Here I have collected distance to the site's neighbours and density of states near the Fermi level for 8 point defects in crystals that contain tantalum. All values were calculated with HSE06, using the unnamed code.

```
crystal    crystal structure                      defect  mean distance to neighbours (Å)  DOS within 0.4 eV of the Fermi level (states/eV per atom)
Ta3Au                  Pm-3n   W-doped, cell of 32 atoms                           3.0057                                                        0.9
Sr6TaO8                Fm-3m  Pb-doped, cell of 30 atoms                           2.8042                                                        0.0
TiTa2Si2              P4/mbm  Sb-doped, cell of 30 atoms                           2.7114                                                        0.3
TaCr2            cubic Laves  Mo-doped, cell of 24 atoms                           2.5116                                                        0.6
TaN                  WC type  Mo-doped, cell of 36 atoms                           2.2119                                                        0.1
Ta4Nb4CN3               P3m1   W-doped, cell of 48 atoms                           2.1396                                                        0.3
Ti7TaC4                  R3m   W-doped, cell of 48 atoms                           2.0812                                                        0.4
TaNb2SiC4               P3m1   N-doped, cell of 32 atoms                           2.0094                                                        0.3
```

Of all entries, W-doped Ta3Au shows the largest distance to the site's neighbours (3.0057 Å) and N-doped TaNb2SiC4 the smallest (2.0094 Å). In this table I see no clear relation between distance to the site's neighbours and density of states near the Fermi level. Among the 3 crystals that contain carbon, the mean distance to the site's neighbours is 2.0767 Å, compared with 2.6490 Å for the remaining ones.